### Calculated minimum direct gap, density and mean nearest-neighbour distance of crystals of three elements

The table lists 13 crystals of three elements with their minimum direct gap, density and mean nearest-neighbour distance, all calculated with rMS-RPBEl in VASP.

```
crystal         structure  minimum direct gap (eV)  density (g/cm³)  mean nearest-neighbour distance (Å)
ScBN2                P3m1                     2.43            3.320                                 1.70
CdSiAs2             I-42d                     0.86            4.944                                 2.45
BaWO4              I4_1/a                     4.93            5.977                                 1.97
Ba2SiO4            I4/mmm                     3.83            6.022                                 2.08
InAgO2               R-3m                     1.14            6.939                                 2.12
BaSnO3   cubic perovskite                     1.29            6.950                                 2.26
PbTiO3               P4mm                     3.02            7.175                                 1.99
PbTiO3                R3m                     2.53            7.854                                 2.01
SnPbO3                R3m                     2.18            8.696                                 2.13
SnPbO3             I4/mcm                     2.15            8.953                                 2.19
SiPbO3   cubic perovskite                     3.37            9.012                                 2.02
HfPbO3                R3m                     3.20            9.903                                 2.12
TiPtGe       half-Heusler                     1.92            9.933                                 2.58
```

The mean nearest-neighbour distance and the minimum direct gap tend to run against each other. A larger mean nearest-neighbour distance usually comes with a smaller minimum direct gap. This does not hold for Ba2SiO4 against ScBN2. With 2.08 Å its mean nearest-neighbour distance is larger than the 1.70 Å of ScBN2, but its minimum direct gap is larger: 3.83 eV compared with 2.43 eV. SnPbO3 (I4/mcm) and InAgO2 likewise do not follow the pattern. SnPbO3 (I4/mcm) has a larger mean nearest-neighbour distance than InAgO2 (2.19 Å and 2.12 Å), while its minimum direct gap is larger, at 2.15 eV for SnPbO3 (I4/mcm) and 1.14 eV for InAgO2. The minimum direct gap is largest for BaWO4 (4.93 eV) and smallest for CdSiAs2 (0.86 eV).